# Crystals of space group P31m and their calculated mean nearest-neighbour distance and lattice parameter c

The following table reports calculated values of the mean nearest-neighbour distance and lattice parameter c for 8 crystals of space group P31m, obtained at the WC level in GPAW. The column of mean atomic masses derives from the formulas and not from the calculations.

```
crystal        mean atomic mass (u)  mean nearest-neighbour distance (Å)  c (Å)
LiAl3Ag2Te6                    89.1                                 2.74   7.43
Si3Ge6SnPb2                    87.8                                 2.52   6.89
Al3Ga3Sb2As3P                  65.8                                 2.46   6.72
Si5PbC6                        35.0                                 1.91   5.22
Si5SnC6                        27.6                                 1.91   5.18
Al2InSi3C3N3                   27.6                                 1.87   5.17
Si5GeC6                        23.8                                 1.89   5.10
ZrSi5C6                        25.3                                 1.90   5.06
```

At one end of the range of mean nearest-neighbour distances stands LiAl3Ag2Te6 with 2.74 Å, at the other Al2InSi3C3N3 with 1.87 Å. Taken together, the entries show the mean nearest-neighbour distance growing with the lattice parameter c in most cases, so that a larger lattice parameter c mostly goes with a larger mean nearest-neighbour distance. A counterexample is provided by Al2InSi3C3N3, whose lattice parameter c is larger than that of ZrSi5C6 (5.17 Å against 5.06 Å) while its mean nearest-neighbour distance is smaller (1.87 Å against 1.90 Å). Whether all of these crystals can be made is not something calculations of this kind can settle, and some of them exist only on paper.